**Crystals that contain nickel: formation energy and volume per atom**

For 17 crystals that contain nickel, the formation energy and volume per atom were calculated with LDA using VASP, and the results are given below.

<table>
<tr><th>crystal</th><th>structure</th><th>formation energy (eV/atom)</th><th>volume per atom (Å³)</th></tr>
<tr><td>LiCdNi4Au2</td><td>Pmmm</td><td>0.08</td><td>12.94</td></tr>
<tr><td>NiCuAgSn</td><td>F-43m</td><td>0.04</td><td>14.37</td></tr>
<tr><td>FeNi3</td><td>Pmmm</td><td>−0.03</td><td>10.22</td></tr>
<tr><td>Fe2Co5Ni2Si</td><td>P4/mmm</td><td>−0.08</td><td>9.81</td></tr>
<tr><td>Ni4Mo</td><td>I4/m</td><td>−0.13</td><td>10.93</td></tr>
<tr><td>NiSe</td><td>NiAs type</td><td>−0.32</td><td>14.37</td></tr>
<tr><td>Ni3Ge</td><td>Cu3Au type</td><td>−0.36</td><td>10.70</td></tr>
<tr><td>Na2NiAs2</td><td>Cmcm</td><td>−0.37</td><td>19.39</td></tr>
<tr><td>Ni4Si3Ge</td><td>R3</td><td>−0.42</td><td>11.29</td></tr>
<tr><td>NiPdGe2</td><td>Pmc2_1</td><td>−0.44</td><td>14.20</td></tr>
<tr><td>CoNiSiGe</td><td>Pmn2_1</td><td>−0.51</td><td>11.97</td></tr>
<tr><td>SrNiSnH</td><td>P4/nmm</td><td>−0.52</td><td>18.09</td></tr>
<tr><td>Co2NiSi6</td><td>Immm</td><td>−0.60</td><td>12.39</td></tr>
<tr><td>Co3NiSi8</td><td>Pm-3m</td><td>−0.60</td><td>12.38</td></tr>
<tr><td>Al8Ni6CuPt</td><td>Pmmm</td><td>−0.69</td><td>11.91</td></tr>
<tr><td>ZrHfCo2Ni2Si4</td><td>C2/m</td><td>−0.87</td><td>12.93</td></tr>
<tr><td>ZrNiGe</td><td>P6_3mc</td><td>−0.87</td><td>15.25</td></tr>
</table>

No clear connection between the volume per atom and the formation energy appears in these data. The volume per atom is largest for Na2NiAs2 (19.39 Å³) and smallest for Fe2Co5Ni2Si (9.81 Å³). The volume per atom hardly differs between NiCuAgSn (14.37 Å³) and NiPdGe2 (14.20 Å³), while the formation energy does: 0.04 eV/atom against −0.44 eV/atom.